We calculated the density of states near the Fermi level, surface energy and work function of 7 films with (110) faces with LDA, using Quantum ESPRESSO. The table collects the results.

```
crystal	crystal structure	film	DOS within 0.2 eV of the Fermi level (states/eV per atom)	surface energy (J/m²)	work function (eV)
MnIr(110)	P4/mmm	3.7 Å	1.5	3.60	5.37
TiAu4(110)	I4/m	9.1 Å	0.7	1.71	5.34
NbAs2(110)	C2/m	9.3 Å	0.4	1.64	5.14
AlRu(110)	CsCl type	12.5 Å	0.9	2.63	4.99
Mo(110)	bcc	8.8 Å	0.9	3.30	4.93
WAs(110)	I4_1md	3.5 Å	1.1	1.73	4.74
MnS(110)	rock salt	10.1 Å	0.8	0.97	4.61
```

Crystals with a higher density of states near the Fermi level mostly have a higher surface energy too. WAs(110) and Mo(110) go against this. WAs(110) has the higher density of states near the Fermi level, 1.1 states/eV per atom to 0.9 states/eV per atom, while its surface energy of 1.73 J/m² is lower than the 3.30 J/m² of Mo(110). The surface energy ranges from 0.97 J/m² for MnS(110) up to 3.60 J/m² for MnIr(110).